In this table you will find 18 crystals that contain lutetium. I computed their elastic constant C44, elastic constant C13 and shear modulus with PET-OMat-S, running UPET.

| crystal | structure | C44 (GPa) | C13 (GPa) | shear modulus (GPa) |
|---|---|---|---|---|
| LuCoNiO4 | R3m | 63 | 107.7 | 49.6 |
| LuAlN2 | P4/mmm | 165 | 100.5 | 154.7 |
| LuIn2Pt | P4/mmm | 37 | 58.6 | 29.5 |
| LuMnIn2Ni4 | R-3m | 22 | 75.1 | 27.9 |
| LuGa2Pt | P4/mmm | 44 | 68.9 | 35.2 |
| LaLuAl2O6 | P-3m1 | 116 | 138.8 | 67.9 |
| Lu3InN4 | P4/mmm | 119 | 90.4 | 119.3 |
| Lu2Al8Co | P4/mmm | 65 | 42.4 | 66.5 |
| LuIn3C3 | P6_3/mmc | 61 | 52.9 | 66.8 |
| LuBO3 | R-3c | 67 | 102.3 | 67.8 |
| LuW6Sn6 | P6/mmm | 49 | 77.6 | 67.5 |
| LuFeBi2O6 | R3 | 42 | 48.9 | 42.5 |
| LuGaIn2O6 | P-6m2 | 64 | 94.5 | 55.8 |
| TbLuTe2 | R-3m | 50 | 57.9 | 22.2 |
| DyLuIr6B4 | P6/mmm | 127 | 207.3 | 117.4 |
| Lu2GeTe | I-42d | 3 | 35.6 | 3.4 |
| Lu3Sc5S | P-62m | 38 | 35.1 | 28.8 |
| LuMgGa3In3 | P-4m2 | 7 | 38.0 | 13.3 |

As a rough rule, the higher the shear modulus, the higher the elastic constant C44, with some exceptions. I would point to LuIn2Pt and TbLuTe2 as a case that goes against this. Although LuIn2Pt has the higher shear modulus (29.5 GPa, compared with 22.2 GPa), its elastic constant C44 (37 GPa) is lower than that of TbLuTe2 (50 GPa). For LaLuAl2O6 and LuW6Sn6 the shear modulus is nearly the same, 67.9 GPa and 67.5 GPa, whereas the elastic constant C44 is clearly different, 116 GPa and 49 GPa. If we sort the table by elastic constant C44, Lu2GeTe comes at one end with 3 GPa and LuAlN2 at the other with 165 GPa. Keep in mind that some of these crystals exist only on paper, and calculations like these do not show which of them can be made.